For 11 crystals of space group I-42d, the table gives formation energy and Debye temperature. The values come from PBE calculations run in the unnamed plane-wave code. Unlike the other columns, the mean atomic mass needs no calculation beyond the formula.

| crystal | formation energy (eV/atom) | elastic Debye temperature (K) | mean atomic mass (u) |
|---|---|---|---|
| Si2PbN4 | -0.207 | 519.1 | 45.63 |
| BeSnP2 | -0.244 | 435.2 | 47.42 |
| ZnGeP2 | -0.233 | 418.8 | 49.99 |
| Hf2GeN4 | -0.952 | 394.8 | 69.38 |
| ZnSiAs2 | -0.197 | 358.5 | 60.83 |
| ZnGeAs2 | -0.164 | 311.0 | 71.96 |
| CdSnP2 | -0.125 | 278.9 | 73.27 |
| InCuSe2 | -0.437 | 225.3 | 84.08 |
| InAgSe2 | -0.424 | 174.6 | 95.16 |
| MnCdTe2 | -0.275 | 160.3 | 105.64 |
| SnSe2 | -0.311 | 118.8 | 92.22 |

On the whole, Debye temperature runs against mean atomic mass: where the mean atomic mass is higher, the Debye temperature tends to be lower. Hf2GeN4 and ZnSiAs2 go against this: Hf2GeN4 has the higher mean atomic mass of the two (69.38 u against 60.83 u), yet its Debye temperature is higher, 394.8 K against 358.5 K.